# Net spin moments per atom in crystals that contain iron

I ran HSE06 calculations in the unnamed code on 10 crystals that contain iron to get their net spin moments per atom. The table gives the results. Before these calculations I relaxed the structures with PBEsol. I did not calculate the mean atomic mass. It comes from the chemical formula alone.

| crystal | net moment per atom (μB) | mean atomic mass (u) |
|---|---|---|
| Fe6Ge2B (P-62m) | 1.623 | 55 |
| Fe2Ni2N (P4/mmm) | 1.419 | 49 |
| FeSn (P2_13) | 1.194 | 87 |
| FeCo3Si2 (Cm) | 1.000 | 48 |
| Fe2SiGe (P2_1) | 0.975 | 53 |
| Li2FeCoO4 (P2/m) | 0.625 | 24 |
| FeRuCS (Pmn2_1) | 0.593 | 50 |
| Mn2FeAuO6 (R3) | 0.100 | 46 |
| FeIrTeC (Pmn2_1) | 0.000 | 97 |
| CrFeSe2 (P-3m1) | 0.000 | 66 |

As far as I can tell, the mean atomic mass and the net spin moment per atom vary independently in this table.